# Computed band gap and ionisation energy of films that contain chlorine

For 7 films that contain chlorine, the table gives the band gap and ionisation energy as calculated with HSEsol. The calculations were run in VASP. Before these calculations, the structures had been relaxed with PBE.

| crystal | crystal structure | film | band gap (eV) | ionisation energy (eV) |
|---|---|---|---|---|
| Rb2TiCl6(111) | Fm-3m | 17.7 Å | 3.50 | 7.70 |
| CuCl(10-10) | wurtzite | 13.2 Å | 2.63 | 6.69 |
| CuAgCl2(11-20) | P3m1 | 5.9 Å | 3.09 | 6.87 |
| BaCl2(110) | fluorite | 12.9 Å | 5.90 | 7.10 |
| Na4MgTe2Cl2(100) | I4/mmm | 11.8 Å | 2.13 | 4.84 |
| CuBiSCl2(100) | Cmcm | 8.0 Å | 1.97 | 6.36 |
| TiBrCl(100) | P4/nmm | 11.5 Å | 2.82 | 5.88 |

Looking down the columns, the crystals with the larger band gap usually also have the higher ionisation energy. This does not hold for BaCl2(110) and Rb2TiCl6(111). Although BaCl2(110) has a larger band gap, 5.90 eV against 3.50 eV, its ionisation energy of 7.10 eV is lower than the 7.70 eV of Rb2TiCl6(111). BaCl2(110) has the largest band gap in the table, 5.90 eV, and CuBiSCl2(100) the smallest, 1.97 eV.